### Calculated band gap and electron affinity of films with (100) faces

This table gathers band gap and electron affinity for 11 films with (100) faces. All of them came from PBE calculations run in PySCF. The calculations started from structures that had already been relaxed with PBEsol.

```
crystal        crystal structure                    film  band gap (eV)  electron affinity (eV)
Ba2CdAs2(100)             Cmc2_1                   4.6 Å          1.077                   1.407
KLiZnS2(100)               I-4m2                   3.9 Å          2.672                   2.183
BaTe3(100)               P-42_1m                  11.9 Å          0.903                   3.257
Al4BSb5(100)                Imm2                   4.2 Å          1.285                   3.814
In3SbP2(100)                Imm2                   8.6 Å          1.164                   3.858
ScAlAsP(100)              Pmn2_1                   6.1 Å          0.887                   3.960
LaSbTe(100)                    –  9 Å, Te at the surface          0.151                   4.188
Bi2Se3(100)                 Pnma                  17.5 Å          0.971                   4.374
In2PN(100)                Pmn2_1                   7.6 Å          0.880                   4.380
In3As2P(100)                Imm2                   6.4 Å          0.477                   4.438
IrSbTe(100)               Pca2_1                  12.8 Å          0.213                   4.628
```

At one end of the range was IrSbTe(100), with an electron affinity of 4.628 eV. At the other was Ba2CdAs2(100), with 1.407 eV. Where the band gap was larger, the electron affinity was usually smaller. The tendency did not hold for Al4BSb5(100) and Ba2CdAs2(100). Although Al4BSb5(100) had the larger band gap, 1.285 eV against 1.077 eV, its electron affinity was larger (3.814 eV against 1.407 eV).